This entry lists 10 crystals that contain titanium together with their volume per atom and formation energy, which I obtained from revPBE calculations in SIESTA. Unlike the other columns, the mean atomic mass needs no calculation, since the formula fixes it.

| crystal | structure | mean atomic mass (u) | volume per atom (Å³) | formation energy (eV/atom) |
|---|---|---|---|---|
| BaCa2Ti3O9 | Cmmm | 33.7 | 12.384 | -3.06 |
| ZrTi2NiSi4 | Pm | 44.7 | 15.907 | -0.53 |
| TiTaO4 | Cmmm | 48.8 | 11.584 | -2.84 |
| Ti2SnPbO6 | P4/mmm | 51.8 | 12.578 | -2.25 |
| TiNiSiGe | Pmn2_1 | 51.8 | 14.272 | -0.35 |
| SrTiSnPbO6 | F-43m | 55.7 | 13.483 | -2.22 |
| BaTi3Pb2O9 | Cmmm | 56.0 | 12.933 | -2.52 |
| Ti2SnPb3O9 | Cmmm | 65.3 | 13.394 | -1.87 |
| Ti2ZnPt | P4mm | 89.0 | 16.000 | -0.58 |
| TiPtSi | F222 | 90.3 | 15.507 | -0.58 |

The volume per atom ranges from 11.584 Å³ for TiTaO4 to 16.000 Å³ for Ti2ZnPt. Crystals with a higher formation energy mostly have a larger volume per atom as well, though not without exceptions. Compare TiNiSiGe with Ti2ZnPt: the first has the higher formation energy (-0.35 eV/atom against -0.58 eV/atom) and still the smaller volume per atom (14.272 Å³ against 16.000 Å³). I get a mean volume per atom of 12.726 Å³ for the 6 crystals that contain oxygen and 15.421 Å³ for the remaining ones.

With revPBE, volumes usually come out slightly larger than measured, which makes the densities slightly too low.